**Calculated Fermi velocity and density of states near the Fermi level of crystals that contain niobium**

The table below lists the Fermi velocity and density of states near the Fermi level of 7 crystals that contain niobium, calculated at the AM05 level with ABINIT. The crystal structures used in these calculations had previously been relaxed at the PBE level. The mean atomic mass requires no calculation, as it is fixed by the chemical formula.

| crystal | mean Fermi velocity (×10⁵ m/s) | DOS within 0.2 eV of the Fermi level (states/eV per atom) | mean atomic mass (u) |
|---|---|---|---|
| TaNbN2 (P3m1) | 3.29 | 0.25 | 75 |
| NbRuN2 (P3m1) | 5.06 | 0.42 | 55 |
| NbCrC2 (P-6m2) | 3.00 | 0.58 | 42 |
| NbSiC2 (P3m1) | 3.00 | 0.59 | 36 |
| TiNbC2 (P-6m2) | 2.80 | 0.68 | 41 |
| HfNbC2 (P-6m2) | 2.98 | 0.71 | 74 |
| ZrNbC2 (P-6m2) | 2.92 | 0.72 | 52 |

Among the crystals in the table, NbRuN2 has the highest Fermi velocity (5.06 ×10⁵ m/s), whereas TiNbC2 has the lowest (2.80 ×10⁵ m/s). In general, a higher density of states near the Fermi level goes along with a lower Fermi velocity in this set. For NbRuN2 and TaNbN2 the tendency does not hold. With 0.42 states/eV per atom, the density of states near the Fermi level of NbRuN2 is higher than the 0.25 states/eV per atom of TaNbN2, yet its Fermi velocity, 5.06 ×10⁵ m/s, is higher than 3.29 ×10⁵ m/s.